This table holds 7 crystals that contain bromine. Each row gives the elastic constant C33 and band gap, calculated with LDA in the unnamed plane-wave code.

| crystal | structure | C33 (GPa) | band gap (eV) |
|---|---|---|---|
| Cs2GeI5Br | I4mm | 23.8 | 0.0 |
| Na2BrCl | R-3m | 43.9 | 4.2 |
| Cu2BrCl | R-3m | 98.1 | 0.2 |
| Cs2TiI5Br | I4mm | 23.5 | 0.6 |
| Au2BrCl | R-3m | 67.8 | 0.0 |
| Li2BrCl | R-3m | 69.0 | 5.1 |
| Ag2BrCl | R-3m | 71.8 | 0.4 |

Replace one element by the next one down its group: Cu2BrCl 0.2 eV, Ag2BrCl 0.4 eV, Au2BrCl 0.0 eV. The band gap follows no single direction. The band gap neither rises nor falls in any clear way with the elastic constant C33 here. Au2BrCl and Li2BrCl have nearly the same elastic constant C33, 67.8 GPa and 69.0 GPa. Their band gap differs clearly: 0.0 eV against 5.1 eV.